We calculated the distance to the site's neighbours and change in volume per atom of 13 point defects in crystals that contain gallium with PBEsol, using the unnamed plane-wave code, and collect the results in the table below.

| crystal | crystal structure | defect | mean distance to neighbours (Å) | change in volume (%) |
|---|---|---|---|---|
| GaCuHg2Te4 | I-4 | Mg-doped, cell of 40 atoms | 2.775 | 2.080 |
| GaCuSe2 | I-42d | 12.5% Cl | 2.560 | 1.995 |
| Al2GaInO6 | Cm | Si-doped, cell of 30 atoms | 1.661 | 1.605 |
| GaIn7Sb7As | Cm | Te-doped, cell of 32 atoms | 2.926 | 0.976 |
| GaN | zinc blende | Pt-doped, cell of 54 atoms | 2.087 | 0.874 |
| AlGaIn2Sb3As | Cm | Sn-doped, cell of 32 atoms | 2.785 | 0.835 |
| Al4Ga4As3P5 | Cm | Si-doped, cell of 32 atoms | 2.397 | 0.626 |
| Ga3In2N5 | R3m | 25% Sn | 2.139 | 0.428 |
| Ti10Ga6C | P-31m | 3.33% Ta | 2.674 | 0.184 |
| Ga2In2BiP3 | Cm | 25% Sn | 2.684 | -0.197 |
| GaFe3 | Cu3Au type | Zn-doped, cell of 32 atoms | 2.539 | -0.211 |
| Ga3InAs4 | P-43m | Zn-doped, cell of 32 atoms | 2.440 | -0.372 |
| GaSb | zinc blende | Li-doped, cell of 32 atoms | 2.587 | -1.080 |

Of all entries, the distance to the site's neighbours is largest for Te-doped GaIn7Sb7As, at 2.926 Å, and smallest for Si-doped Al2GaInO6, at 1.661 Å. The distance to the site's neighbours does not follow the change in volume per atom in any clear way across the table.